Each row gives the calculated band gap, volume per atom, effective hole mass and effective electron mass of one of 10 crystals that contain magnesium (LDA, VASP 6.6.1).

```
crystal     structure  band gap (eV)  volume per atom (Å³)  hole mass (mₑ)  electron mass (mₑ)
Mg2SiO4         P-3m1          4.896                10.118             3.3               0.418
Mg7ZnO8          Cmmm          3.720                 9.063             1.8               0.356
Mg5ZnO6         P-3m1          3.734                 9.084             1.7               0.421
Mg2SiGeN4        P2_1          3.649                10.954             1.6               0.327
MgSiN2          I-42d          3.368                10.403             1.4               0.415
MgCdPF          P-6m2          0.403                19.603             0.7               0.212
MgGeN2         Pna2_1          2.970                11.503             0.6               0.262
Mg4ZnCdSe6       P3m1          1.431                25.105             0.4               0.144
SrMg2N2         P-3m1          1.911                13.816             0.4               0.508
MgSn2I6         P-31m          1.105                36.408             0.4               0.268
```

- Broadly, volume per atom and band gap run opposite, so a larger volume per atom usually means a smaller band gap.
- Compare Mg2SiO4 and Mg7ZnO8: the volume per atom is 10.118 Å³ against 9.063 Å³, so larger for Mg2SiO4, but the band gap of Mg2SiO4, 4.896 eV, is larger than the 3.720 eV of Mg7ZnO8.
- At the extremes of band gap stand Mg2SiO4 with 4.896 eV and MgCdPF with 0.403 eV.